All maximum atomic spin moment and formation energy values for the 10 crystals that contain vanadium below were calculated in VASP 6.6.1 at the r2SCAN level.

```
crystal,structure,max. spin moment of an atom (μB),formation energy (eV/atom)
VPb2O4,I4/mmm,1.06,-1.821
TiVF6,Fm-3m,2.40,-3.519
Hf2TaVO8,Cmm2,1.83,-3.407
VSi3C4,P3m1,0.78,-0.196
MgVSe2,C2/m,2.60,-1.199
HfVO4,P-42_1m,1.08,-3.215
Ti3VO8,Immm,0.97,-3.170
TiV3Mo8,P-4m2,1.26,0.259
VO2,I4/mmm,1.05,-2.553
HfVW2Si4,Pm,1.29,-0.244
```

No consistent pattern links the maximum atomic spin moment to the formation energy among the crystals listed. Of all the crystals in the table, TiV3Mo8 shows the highest formation energy (0.259 eV/atom) and TiVF6 the lowest (-3.519 eV/atom). The 5 crystals that contain oxygen have a mean formation energy of -2.833 eV/atom, while the remaining ones average -0.980 eV/atom.